### Computed distance to the site's neighbours, change in volume per atom and density of states near the Fermi level for tungsten-doped crystals

LDA calculations performed in VASP provide the distance to the site's neighbours, change in volume per atom and density of states near the Fermi level of the 8 tungsten-doped crystals collected here.

| crystal | crystal structure | defect | mean distance to neighbours (Å) | change in volume (%) | DOS within 0.4 eV of the Fermi level (states/eV per atom) |
|---|---|---|---|---|---|
| Ti3NbN4 | R-3m | W-doped, cell of 32 atoms | 2.16 | -0.361 | 0.4 |
| TiSi2 | Cmcm | W-doped, cell of 30 atoms | 2.64 | -0.213 | 0.3 |
| TaVC2 | R-3m | W-doped, cell of 28 atoms | 2.16 | -0.507 | 0.4 |
| Li | hcp | W-doped, cell of 48 atoms | 2.80 | -3.541 | 0.5 |
| TiNbCN | P3m1 | W-doped, cell of 36 atoms | 2.13 | 0.148 | 0.3 |
| TiN | rock salt | W-doped, cell of 32 atoms | 2.12 | 0.500 | 0.4 |
| BaZrAg2Sb4 | P4mm | W-doped, cell of 32 atoms | 3.14 | -0.815 | 0.4 |
| TaNbC2 | P-6m2 | W-doped, cell of 36 atoms | 2.21 | -0.527 | 0.7 |

Among these crystals, W-doped BaZrAg2Sb4 has the largest distance to the site's neighbours (3.14 Å) and W-doped TiN the smallest distance to the site's neighbours (2.12 Å). A larger change in volume per atom is, for most entries, accompanied by a smaller distance to the site's neighbours. Compared with W-doped TaVC2, W-doped TiSi2 combines a larger change in volume per atom (-0.213 % versus -0.507 %) with a larger distance to the site's neighbours (2.64 Å versus 2.16 Å), contrary to the tendency stated above. Among the entries, 3 crystals contain nitrogen. Their mean distance to the site's neighbours is 2.14 Å, against 2.59 Å for the rest of the table.